## Calculated maximum shift of a host atom and defect formation energy of point defects in crystals that contain titanium

The table lists the maximum shift of a host atom and defect formation energy of 10 point defects in crystals that contain titanium, calculated with PET-OMAD-S in UPET 0.3.1.

\begin{tabular}{lrrrr}
\hline
crystal & crystal structure & defect & max. shift of a host atom (Å) & defect formation energy (eV) \\
\hline
Ti2CN & Pmmn & N-on-C antisite, cell of 32 atoms & 0.0 & -2.02 \\
TiN & I4/mmm & N vacancy, +0.75\% biaxial strain in the (001) plane, cell of 53 atoms & 0.1 & -1.15 \\
TiSi & Pnma & H interstitial, cell of 33 atoms & 0.1 & 0.00 \\
ZrTiSi2 & Pmn2\_1 & Ti-on-Zr antisite, cell of 32 atoms & 0.1 & 0.49 \\
TiCu & P4/nmm & Ti-on-Cu antisite, cell of 32 atoms & 0.1 & 0.72 \\
TiPtSi2 & Pm & Si-on-Pt antisite (next to 6 Si and 4 Ti), cell of 32 atoms & 0.3 & 1.61 \\
TiPt & Pmma & Pt-on-Ti antisite, cell of 32 atoms & 0.1 & 2.24 \\
Ti2Si3Ge & C2 & Si vacancy (next to 5 Si and 5 Ti), cell of 35 atoms & 0.1 & 2.44 \\
HfTiSi4 & F222 & Hf vacancy, cell of 35 atoms & 0.2 & 3.68 \\
TiMoC & P3m1 & Mo interstitial, cell of 28 atoms & 0.3 & 6.03 \\
\hline
\end{tabular}

At 6.03 eV, the defect formation energy of the Mo interstitial in TiMoC is the highest. At -2.02 eV, that of the N-on-C antisite in Ti2CN is the lowest. As a tendency, the defect formation energy is higher where the maximum shift of a host atom is larger. The tendency does not hold for the Si-on-Pt antisite in TiPtSi2 against the Si vacancy in Ti2Si3Ge. With a maximum shift of a host atom of 0.3 Å against 0.1 Å, the Si-on-Pt antisite in TiPtSi2 still has a defect formation energy of 1.61 eV, which is lower than the 2.44 eV of the Si vacancy in Ti2Si3Ge. The defects are neutral, and their energies are for atoms exchanged with the pure elements.